Data set: crystals of three elements and their density of states near the Fermi level, degree of spin polarisation near the Fermi level and maximum atomic spin moment

Below are 12 crystals of three elements. Their density of states near the Fermi level, degree of spin polarisation near the Fermi level and maximum atomic spin moment were computed at the r2SCAN level with VASP. Before these calculations, all structures had been relaxed with PBEsol.

| crystal | structure | DOS within 0.2 eV of the Fermi level (states/eV per atom) | degree of spin polarisation (%) | max. spin moment of an atom (μB) |
|---|---|---|---|---|
| NdAuSn | P6_3mc | 1.781 | 81.1 | 3.0 |
| MnFe2Pd | P3m1 | 0.872 | 64.7 | 3.4 |
| Al2Co2Cu | I4/mmm | 0.703 | 60.2 | 1.5 |
| NdAu2Si2 | I4/mmm | 0.670 | 60.1 | 2.8 |
| MnCo2Pd5 | Pm | 0.656 | 59.6 | 4.0 |
| Mn3AlC | Pm-3m | 0.719 | 53.1 | 2.3 |
| TaMnB4 | R3m | 0.252 | 51.0 | 2.3 |
| FePd6Sb | P4/mmm | 0.530 | 45.6 | 3.6 |
| MnFeNi2 | I-4m2 | 0.428 | 34.1 | 3.5 |
| CrMoN2 | R-3m | 0.429 | 29.9 | 2.8 |
| V2Ga3As3 | R32 | 0.405 | 18.1 | 1.7 |
| MnMoP2 | P-3m1 | 0.455 | 1.3 | 2.3 |

A tendency appears when we sort by the degree of spin polarisation near the Fermi level. As the degree of spin polarisation near the Fermi level becomes higher, the density of states near the Fermi level mostly becomes higher. An exception to the trend: TaMnB4 has a higher degree of spin polarisation near the Fermi level than MnMoP2 (51.0 % against 1.3 %), but a lower density of states near the Fermi level (0.252 states/eV per atom against 0.455 states/eV per atom). The density of states near the Fermi level ranges from 0.252 states/eV per atom for TaMnB4 to 1.781 states/eV per atom for NdAuSn. So NdAuSn has the highest value, and TaMnB4 has the lowest.